Calculated density and lattice parameter a of crystals with the fluorite structure

For 11 crystals with the fluorite structure, the density and lattice parameter a were calculated with PBEsol in VASP. The values are given below. The column of mean atomic mass was obtained from the formula alone.

```
crystal	mean atomic mass (u)	density (g/cm³)	a (Å)
NiSi2	38.29	4.9	5.3904
AgO2	46.62	7.1	5.0688
WS2	82.65	8.4	5.8076
MoH2	32.66	7.8	4.3695
PbSe2	121.71	7.1	6.9759
PbO2	79.73	10.5	5.3321
SrCl2	52.84	3.2	6.9187
SnSe2	92.22	5.9	6.7599
LaH2	46.98	5.3	5.5928
MoS2	53.36	5.4	5.8049
BaF2	58.44	4.9	6.1756
```

The lattice parameter a ranges from 4.3695 Å for MoH2 to 6.9759 Å for PbSe2. Where the lattice parameter a is larger, the mean atomic mass is mostly higher too. Against the tendency, the mean atomic mass of SrCl2 is lower than that of WS2 (52.84 u against 82.65 u), although SrCl2 has the larger lattice parameter a (6.9187 Å against 5.8076 Å). A further exception is found for LaH2 and PbO2: LaH2 has the larger lattice parameter a (5.5928 Å against 5.3321 Å), yet its mean atomic mass is lower than that of PbO2 (46.98 u against 79.73 u). PbSe2 and SrCl2 have nearly the same lattice parameter a (6.9759 Å and 6.9187 Å) but clearly different mean atomic masses (121.71 u and 52.84 u).